Band gaps across a set of crystals that contain indium

For 8 crystals that contain indium, the table gives the band gaps obtained from revPBE calculations in GPAW 26.7.0. Before these calculations, all structures were relaxed with PBE. The column of mean atomic mass needs no calculation, since it follows from the formula.

| crystal | structure | band gap (eV) | mean atomic mass (u) |
|---|---|---|---|
| InCu2Sb | P-6m2 | 0.000 | 91 |
| AlInSbP | R3m | 0.000 | 74 |
| GaInTeSe | C2 | 0.489 | 98 |
| GaIn2N3 | Imm2 | 0.000 | 57 |
| AlInCu2O4 | Pnnm | 0.943 | 42 |
| Sc2GaInN4 | P1 | 1.829 | 41 |
| In3BAs2P2 | Cm | 0.000 | 71 |
| Sc2In3BN6 | Cm | 0.886 | 44 |

Of the entries, 3 contain nitrogen, and their mean band gap is 0.905 eV, compared with 0.286 eV for the remaining crystals. In general, a higher mean atomic mass goes with a smaller band gap in this table. Compare GaInTeSe and GaIn2N3. Although the mean atomic mass of GaInTeSe is higher (98 u against 57 u), its band gap (0.489 eV) is larger than the 0.000 eV of GaIn2N3. The band gaps here come from revPBE, which usually gives values smaller than measured.